### Table: volume per atom and lattice parameter b for crystals of space group Pm that contain nitrogen

The following table gives the volume per atom and lattice parameter b of 10 crystals of space group Pm that contain nitrogen. Every value in it was calculated with optB88-vdW in SIESTA 5.4.2.

| crystal | volume per atom (Å³) | b (Å) |
|---|---|---|
| YGaIn2N4 | 15.64 | 3.5643 |
| Hf2GeN4 | 15.48 | 3.4156 |
| GeSn2N4 | 15.52 | 3.3671 |
| Hf3Ge3N8 | 14.95 | 3.3125 |
| Ge3Sn3N8 | 15.01 | 3.3061 |
| Al2GaInN4 | 12.26 | 3.2525 |
| Zr2HfMoC2N2 | 12.47 | 3.1938 |
| Si3Pb3N8 | 14.21 | 3.1857 |
| Si3Ge3N8 | 11.80 | 3.0333 |
| Si2GeN4 | 11.44 | 3.0009 |

Where the volume per atom is larger, the lattice parameter b is mostly larger as well. Not every pair fits. For Si3Pb3N8 and Al2GaInN4 the volume per atom is 14.21 Å³ and 12.26 Å³, the lattice parameter b 3.1857 Å and 3.2525 Å, so Si3Pb3N8 has the smaller lattice parameter b in spite of its larger volume per atom. If I average the volume per atom over the 3 crystals that contain silicon, I get 12.48 Å³. For the rest the mean is 14.48 Å³. If we sort the table by volume per atom, Si2GeN4 comes at one end with 11.44 Å³ and YGaIn2N4 at the other with 15.64 Å³.

Whether all of these crystals can actually be made is not something these calculations reveal, and some are known only on paper.